## Table of computed elastic constant C11 and elastic constant C12 for crystals that contain iodine

For 10 crystals that contain iodine, the elastic constant C11 and elastic constant C12 given here were obtained from calculations with SevenNet-l3i5, performed in SevenNet.

| crystal | C11 (GPa) | C12 (GPa) |
|---|---|---|
| Cs2TiI3Br3 (R3m) | 11 | 5.14 |
| Cs2GeSnI6 (P4/m) | 18 | 6.83 |
| KTlI2 (P-3m1) | 15 | 11.04 |
| RbAgI2 (P-3m1) | 17 | 16.10 |
| Mg2SnPI3 (P4/mmm) | 94 | 17.32 |
| CsPbIF2 (P4/mmm) | 51 | 28.14 |
| Mg2PI (R3m) | 60 | 28.74 |
| CuI (wurtzite) | 59 | 34.13 |
| Au2C3I (R-3m) | 178 | 90.19 |
| GaCu2IN2 (I-4m2) | 158 | 126.17 |

Among the crystals in the table, Au2C3I has the highest elastic constant C11, at 178 GPa, and Cs2TiI3Br3 has the lowest elastic constant C11, at 11 GPa. The table shows a tendency for the elastic constant C12 to increase along with the elastic constant C11, such that crystals with a higher elastic constant C11 mostly have a higher elastic constant C12. Mg2SnPI3 and CuI do not follow the tendency. The elastic constant C11 is 94 GPa for Mg2SnPI3 and 59 GPa for CuI, so higher for Mg2SnPI3, while the elastic constant C12 of Mg2SnPI3 (17.32 GPa) is lower than that of CuI (34.13 GPa). A comparison of averages gives a mean elastic constant C11 of 27 GPa for the 3 crystals that contain caesium, against 83 GPa for all other entries. It should be recognized that such calculations cannot determine whether every crystal listed can actually be prepared. Several are known only from theory.